We calculated the band gap, electron affinity and ionisation energy of 8 sheets that contain selenium with PBE+D3, using VASP 6.6.1, and collected the results in the table. All structures had first been relaxed with a separate method, PBE+D3(BJ).

| crystal | form | band gap (eV) | electron affinity (eV) | ionisation energy (eV) |
|---|---|---|---|---|
| Sb4Se3S3 | 3 layers | 0.23 | 4.98 | 5.213 |
| Bi2Te2Se | parallel, Te over Se | 0.49 | 4.57 | 5.056 |
| GeSnSe4 | single layer | 0.24 | 5.48 | 5.717 |
| Sb2Se3 | 3 layers | 0.75 | 4.23 | 4.971 |
| GaSe | 4 layers | 1.09 | 4.10 | 5.188 |
| MgSbSe3 | 3 layers | 0.93 | 4.95 | 5.882 |
| InSe | parallel, Se over In | 1.08 | 4.56 | 5.638 |
| BiSb3Te4Se2 | single layer | 0.70 | 4.26 | 4.964 |

In most cases a crystal with a larger band gap than another has a smaller electron affinity. An exception is MgSbSe3: its band gap is larger than that of BiSb3Te4Se2 (0.93 eV against 0.70 eV), yet its electron affinity is larger (4.95 eV against 4.26 eV). The band gap ranges from 0.23 eV for Sb4Se3S3 up to 1.09 eV for GaSe.